Crystals that contain lithium: calculated mean nearest-neighbour distance, density and effective hole mass

The table below lists the mean nearest-neighbour distance, density and effective hole mass of 9 crystals that contain lithium, all calculated with PBE in VASP.

| crystal | structure | mean nearest-neighbour distance (Å) | density (g/cm³) | hole mass (mₑ) |
|---|---|---|---|---|
| Na3LiH4 | Pm-3m | 2.34 | 1.30 | 1.04 |
| Li6I3N | I4/m | 2.23 | 3.34 | 1.50 |
| LiPbI3 | cubic perovskite | 3.44 | 3.87 | 0.14 |
| Li2ZnCdP2 | R3m | 2.52 | 4.00 | 0.19 |
| LiMnO2 | Pmmn | 1.95 | 4.14 | 0.86 |
| Li2NbCo3O8 | P6_3mc | 1.89 | 5.09 | 3.81 |
| LiScZrHfO6 | I-4 | 2.14 | 5.52 | 1.27 |
| Ba2NaLiBi2 | P-62m | 3.35 | 5.54 | 0.14 |
| RbLiTa2O6 | Amm2 | 2.02 | 6.97 | 1.70 |

Crystals with a larger mean nearest-neighbour distance mostly show a smaller effective hole mass, even if a few do not follow this pattern. One exception is Li6I3N: its mean nearest-neighbour distance of 2.23 Å is larger than that of LiMnO2 (1.95 Å), but its effective hole mass, 1.50 mₑ, is larger than the 0.86 mₑ of LiMnO2. For the 4 crystals that contain oxygen, the effective hole mass averages 1.91 mₑ. The other crystals in the table average 0.60 mₑ. The calculated densities are likely slightly too low, because PBE usually gives volumes slightly larger than measured.